Ionisation energy and band gap of films that contain potassium

The table lists ionisation energy and band gap for 13 films that contain potassium, all calculated with r2SCAN in VASP. All structures come from an earlier relaxation with PBE, a different method.

```
crystal            crystal structure                     film  ionisation energy (eV)  band gap (eV)
KClO3(100)                      Pnma                    6.9 Å                    6.86            6.2
KCaCO3F(11-20)                 P-6m2                    7.7 Å                    6.01            4.5
KI(110)                    CsCl type                   15.4 Å                    5.27            3.7
K2Si2Pb2O7(10-10)                P-3                   14.9 Å                    4.92            3.5
K2HCl(11-20)                    R-3m                    6.4 Å                    4.02            3.4
K2PtF6(10-10)                  P-3m1                   10.2 Å                    6.32            3.0
KYS2(11-20)                     R-3m                    8.1 Å                    4.92            2.9
K3Ag2F5(001)                       –  14 Å, Ag at the surface                    6.35            2.1
KNaSe(100)                      Pnma                    8.1 Å                    3.57            2.1
KSbS2(001)                      C2/c                    8.9 Å                    4.84            1.7
K2PdCl6(111)                   Fm-3m                   23.0 Å                    7.19            1.4
KAlMo2O8(10-10)                P-3m1                    9.7 Å                    6.54            0.7
CsKO(11-20)                        –    8 Å, K at the surface                    1.76            0.7
```

Across the table, the ionisation energy and the band gap vary without a clear connection.